Crystals of space group P-62m that contain nitrogen, calculated density and lattice parameter a

The table lists 13 crystals of space group P-62m that contain nitrogen with their density and lattice parameter a, calculated with PBEsol in VASP 6.6.1. Mean atomic masses are taken from the formulas, not from the calculations.

| crystal | density (g/cm³) | a (Å) | mean atomic mass (u) |
|---|---|---|---|
| Ca2H3NO6 | 2.81 | 6.305 | 16.10 |
| Sr2H3NO6 | 3.63 | 6.573 | 24.02 |
| Ba2H3NO6 | 4.17 | 6.891 | 32.31 |
| Sc3Se3N | 4.70 | 6.652 | 55.11 |
| RuN | 9.13 | 5.192 | 57.54 |
| TaNb5C3N3 | 9.36 | 5.225 | 60.29 |
| TiTaNbN3 | 9.27 | 5.145 | 60.62 |
| CrWN2 | 11.96 | 4.834 | 65.96 |
| TaNb2N3 | 10.69 | 5.138 | 68.13 |
| TiTaWN3 | 11.86 | 5.106 | 75.78 |
| Ta4Ru2C3N3 | 13.20 | 5.068 | 83.67 |
| Ta5NbN6 | 13.32 | 5.185 | 90.14 |
| Lu3Te3N | 8.49 | 7.284 | 131.67 |

Lu3Te3N has the largest lattice parameter a (7.284 Å) and CrWN2 the smallest lattice parameter a (4.834 Å). A tendency is seen for the density to be lower in crystals whose lattice parameter a is larger.

Against the tendency, the density of Lu3Te3N is higher than that of Ca2H3NO6 (8.49 g/cm³ against 2.81 g/cm³), although Lu3Te3N has the larger lattice parameter a (7.284 Å against 6.305 Å). A further exception is found for Ta5NbN6 and TiTaWN3: Ta5NbN6 has the larger lattice parameter a (5.185 Å against 5.106 Å), yet its density is higher than that of TiTaWN3 (13.32 g/cm³ against 11.86 g/cm³). Split by whether they contain oxygen, the crystals give mean lattice parameters a of 6.590 Å (3 crystals) and 5.483 Å (the rest). These results do not establish that every crystal listed can be made. Some have been described only on paper.